Values of ionisation energy and mean nearest-neighbour distance for 13 single layers follow. They were calculated with PBEsol in VASP 6.6.1.

| crystal | ionisation energy (eV) | mean nearest-neighbour distance (Å) |
|---|---|---|
| PbI2 | 6.3 | 3.21 |
| SnPbI4 | 5.9 | 3.17 |
| TeI | 5.4 | 2.89 |
| Bi2Sb4Se9 | 5.5 | 2.82 |
| MgZnBr4 | 7.1 | 2.62 |
| MgCdICl3 | 6.8 | 2.59 |
| As4Se4I2BrCl | 5.4 | 2.56 |
| ZrHf2Se2S4 | 5.9 | 2.55 |
| CrFeBr6 | 6.3 | 2.48 |
| WMo2Se2S4 | 5.6 | 2.42 |
| ScFeCl6 | 7.3 | 2.39 |
| Si3As2P | 5.4 | 2.32 |
| SnC | 4.6 | 2.06 |

Ionisation energy and mean nearest-neighbour distance show no clear relation in this table. The largest mean nearest-neighbour distance belongs to PbI2, at 3.21 Å. The smallest mean nearest-neighbour distance belongs to SnC, at 2.06 Å.